Crystals of space group P4_12_12: lattice parameter c and density

Here we have 7 crystals of space group P4_12_12. For each one, the lattice parameter c and density were calculated with SevenNet-0 in SevenNet.

| crystal | c (Å) | density (g/cm³) |
|---|---|---|
| LiAlO2 | 6.325 | 2.526 |
| NaAlO2 | 7.095 | 2.636 |
| SiO2 | 7.113 | 2.165 |
| GeO2 | 7.288 | 3.676 |
| SeO2 | 7.368 | 3.770 |
| TeO2 | 7.603 | 5.586 |
| SnF2 | 8.588 | 4.494 |

Now compare the density with the lattice parameter c. Crystals whose density is higher mostly have a larger lattice parameter c too. This is a tendency, not a strict rule. Compare LiAlO2 with SiO2. The density is 2.526 g/cm³ for LiAlO2 and 2.165 g/cm³ for SiO2. The lattice parameter c is 6.325 Å for LiAlO2 and 7.113 Å for SiO2. So here the trend breaks, since the lattice parameter c of LiAlO2 is smaller. SnF2 has the largest lattice parameter c here, 8.588 Å. LiAlO2 has the smallest, 6.325 Å.